**Density of states near the Fermi level and substitution energy for a set of cadmium-doped crystals that contain magnesium**

The values below are calculated, not measured. They give the density of states near the Fermi level and substitution energy of 9 cadmium-doped crystals that contain magnesium, from PBE runs in VASP 6.6.1.

```
crystal  crystal structure                                                                defect  DOS within 0.4 eV of the Fermi level (states/eV per atom)  substitution energy (eV)
MgB2                P6/mmm                                            Cd-doped, cell of 24 atoms                                                      0.219                       2.1
MgAg             CsCl type                                            Cd-doped, cell of 32 atoms                                                      0.284                       0.3
Mg3Au             P6_3/mmc  Cd-doped, −0.8% biaxial strain in the (0001) plane, cell of 32 atoms                                                      0.299                       0.0
Mg2Pt         antifluorite                                            Cd-doped, cell of 24 atoms                                                      0.311                       0.5
Mg5Al3                Amm2                                            Cd-doped, cell of 64 atoms                                                      0.427                      −0.2
Mg6AlSn              P-6m2                                            Cd-doped, cell of 24 atoms                                                      0.431                       0.0
La2Mg17           P6_3/mmc                                            Cd-doped, cell of 38 atoms                                                      0.461                      −0.4
Li2Mg                 Cmcm                                            Cd-doped, cell of 36 atoms                                                      0.479                      −0.6
Mg2Mn2N               Cmmm                                            Cd-doped, cell of 30 atoms                                                      0.617                      −1.2
```

The density of states near the Fermi level ranges from 0.219 states/eV per atom for Cd-doped MgB2 to 0.617 states/eV per atom for Cd-doped Mg2Mn2N. The table shows a trend. When the density of states near the Fermi level is higher, the substitution energy is mostly lower. Among the departures from this tendency is Cd-doped Mg2Pt. Its density of states near the Fermi level of 0.311 states/eV per atom exceeds the 0.284 states/eV per atom of Cd-doped MgAg, whereas its substitution energy (0.5 eV) is higher than the 0.3 eV found for Cd-doped MgAg.

We treat the defects as neutral. Atoms are exchanged with the pure elements in the energies given.